Band gap on the k-point mesh and net spin moment per atom for a set of crystals of four elements

The table below lists the band gap on the k-point mesh and net spin moment per atom of 11 crystals of four elements, calculated with r2SCAN in VASP 6.6.1. These values were computed on structures that had already been relaxed with PBE+U. A gap below 0.1 eV counts as zero. Unlike the other columns, the mean atomic mass was not calculated but taken from the formula.

\begin{tabular}{lrrrr}
\hline
crystal & structure & mean atomic mass (u) & gap on the k-point mesh (eV) & net moment per atom (μB) \\
\hline
Mg2V2CuO8 & P2\_1/c & 26.31 & 1.4 & 0.08 \\
VCrO2F2 & C2/c & 28.82 & 0.0 & 0.83 \\
VZnNi4O8 & F-43m & 34.22 & 0.0 & 0.50 \\
NaNi3O2F6 & P2\_1/c & 28.75 & 0.0 & 0.58 \\
Fe4Sn2O9F2 & C2/m & 37.81 & 1.6 & 0.00 \\
Mn2Ga2In2O9 & Pbam & 41.53 & 0.9 & 0.40 \\
CsBa2Co2F9 & R3m & 49.74 & 1.9 & 0.00 \\
Sr2MnIrO6 & P2\_1/c & 51.84 & 0.0 & 0.20 \\
MnFeAg2O3 & P2\_12\_12\_1 & 53.50 & 0.0 & 0.13 \\
Ba2VO3F & P4/nmm & 56.09 & 0.0 & 0.29 \\
Rb2MgFeF6 & R-3m & 36.51 & 1.0 & 0.40 \\
\hline
\end{tabular}

There is a general tendency for the net spin moment per atom to fall as the band gap on the k-point mesh rises, though not in every case. Mn2Ga2In2O9 and MnFeAg2O3 go against this. The band gap on the k-point mesh of Mn2Ga2In2O9 is larger (0.9 eV against 0.0 eV), but its net spin moment per atom is larger than that of MnFeAg2O3 (0.40 μB against 0.13 μB). Of Rb2MgFeF6 and Sr2MnIrO6, Rb2MgFeF6 has the larger band gap on the k-point mesh, 1.0 eV to 0.0 eV, and still its net spin moment per atom (0.40 μB) is larger than that of Sr2MnIrO6 (0.20 μB). So this pair breaks the tendency too.